## Crystals with the zinc-blende structure: density and lattice parameter a

This section reports the density and lattice parameter a of 17 crystals with the zinc-blende structure. The values were computed at the revPBE+D4 level using VASP. The mean atomic mass requires no calculation of the crystal. It is fixed by the composition.

| crystal | mean atomic mass (u) | density (g/cm³) | a (Å) |
|---|---|---|---|
| BN | 12.4 | 3.5 | 3.60 |
| InAs | 94.9 | 5.5 | 6.11 |
| ZnS | 48.7 | 4.2 | 5.36 |
| BAs | 42.9 | 5.4 | 4.74 |
| GaF | 44.4 | 3.3 | 5.65 |
| HgTe | 164.1 | 7.8 | 6.54 |
| BeS | 20.5 | 2.5 | 4.80 |
| AuW | 190.4 | 13.2 | 5.76 |
| BP | 20.9 | 3.1 | 4.47 |
| SiC | 20.0 | 3.3 | 4.33 |
| CuI | 95.2 | 6.0 | 5.96 |
| AlN | 20.5 | 3.3 | 4.35 |
| HgSe | 139.8 | 7.9 | 6.18 |
| MnS | 43.5 | 4.9 | 4.89 |
| CdTe | 120.0 | 5.8 | 6.52 |
| GaP | 50.3 | 4.2 | 5.40 |
| RhH | 52.0 | 10.2 | 4.07 |

The density ranges from 2.5 g/cm³ for BeS to 13.2 g/cm³ for AuW. Crystals with a higher mean atomic mass tend to have a higher density as well. The tendency does not hold for BP and BN. Of the two, BP has the higher mean atomic mass, at 20.9 u compared with 12.4 u. Its density, however, is lower: 3.1 g/cm³ compared with 3.5 g/cm³. Density is the mean atomic mass divided by the volume per atom. The atoms of BP are heavier than those of BN. They also take up more room, with 11.1 Å³ against 5.8 Å³. The gain in volume is larger than the gain in mass, so BP is the less dense of the two. CdTe and RhH form a second exception. CdTe has the higher mean atomic mass of the two, at 120.0 u against 52.0 u. Its density, however, is lower than that of RhH, at 5.8 g/cm³ against 10.2 g/cm³. CdTe has the heavier atoms and yet the lower density. This follows from the volume per atom, which is 34.6 Å³ for CdTe against 8.4 Å³ for RhH. Density equals mean atomic mass divided by volume per atom. The extra volume of CdTe more than offsets its heavier atoms. The series BN 3.5 g/cm³, BP 3.1 g/cm³, BAs 5.4 g/cm³ shows no steady trend in the density as one element moves down its group.